## Crystals of four elements: elastic constant C13 and Debye temperature

The table below lists the elastic constant C13 and Debye temperature of 13 crystals of four elements. All values were calculated with PBEsol in VASP 6.6.1.

| crystal | structure | C13 (GPa) | elastic Debye temperature (K) |
|---|---|---|---|
| Ba2HfTiO6 | P4/mmm | 97 | 540 |
| NbVBC | P3m1 | 191 | 739 |
| GaInBP3 | P3m1 | 49 | 415 |
| AlGaCO | P3m1 | 95 | 533 |
| BaLiTeF | P4/nmm | 30 | 243 |
| Al3GaBiAs3 | R3m | 32 | 288 |
| Ga3InCd2O8 | R-3m | 113 | 416 |
| Ga4SbAs2P | I-42m | 48 | 329 |
| ZrTiCo2P2 | P-4m2 | 123 | 545 |
| HfTaAlC | P-6m2 | 110 | 442 |
| KMnAgS2 | I-4m2 | 17 | 217 |
| Cd3TeSeS | P3m1 | 35 | 178 |
| Hf2TaC2N | P-3m1 | 181 | 560 |

The Debye temperature ranges from 178 K for Cd3TeSeS to 739 K for NbVBC. In general, the Debye temperature tends to be higher where the elastic constant C13 is higher. This is a tendency, not a strict rule. Not all crystals follow the trend, as Ga3InCd2O8 and Ba2HfTiO6 show. The elastic constant C13 is higher for Ga3InCd2O8 (113 GPa versus 97 GPa), but the Debye temperature of Ga3InCd2O8, 416 K, is lower than that of Ba2HfTiO6, 540 K. Another exception is seen when Cd3TeSeS is compared with BaLiTeF. Although the elastic constant C13 of Cd3TeSeS is higher (35 GPa versus 30 GPa), the Debye temperature of Cd3TeSeS is lower, with 178 K against 243 K. When the mean Debye temperature is taken separately, 568 K is obtained for the 4 crystals that contain carbon and 352 K for the others.